# Table of volume per atom, lattice parameter c and minimum optical phonon frequency for crystals of space group I-42d that contain tellurium

We calculated the volume per atom, lattice parameter c and minimum optical phonon frequency of 9 crystals of space group I-42d that contain tellurium. The method was r2SCAN. The program was the unnamed code. The results are collected in the table below.

```
crystal,volume per atom (Å³),c (Å),min. optical phonon at Γ (cm⁻¹)
InCuTe2,30.32,12.4869,51.3
Hg2TeSe,32.41,12.7471,14.1
GaAuTe2,30.07,12.2761,19.6
MgCdTe2,34.49,13.0406,43.0
ScCuTe2,30.38,12.4932,50.0
AlCuTe2,27.39,12.0071,61.2
GaAgTe2,30.70,12.1306,30.3
TlCuTe2,31.46,12.6533,37.9
LiAlTe2,30.17,11.8275,54.5
```

The volume per atom is largest for MgCdTe2. Its value is 34.49 Å³. The volume per atom is smallest for AlCuTe2. Its value is 27.39 Å³. Now compare the lattice parameter c with the volume per atom. Crystals with a larger lattice parameter c mostly have a larger volume per atom as well. This is a tendency, not a strict rule. Take InCuTe2 and GaAgTe2 as a counterexample. Their lattice parameter c values are 12.4869 Å and 12.1306 Å. Their volume per atom values are 30.32 Å³ and 30.70 Å³. So InCuTe2 has the larger lattice parameter c, but its volume per atom is smaller. Some crystals contain copper. There are 4 of them. On average, their volume per atom is 29.89 Å³. For the others, the average is 31.57 Å³.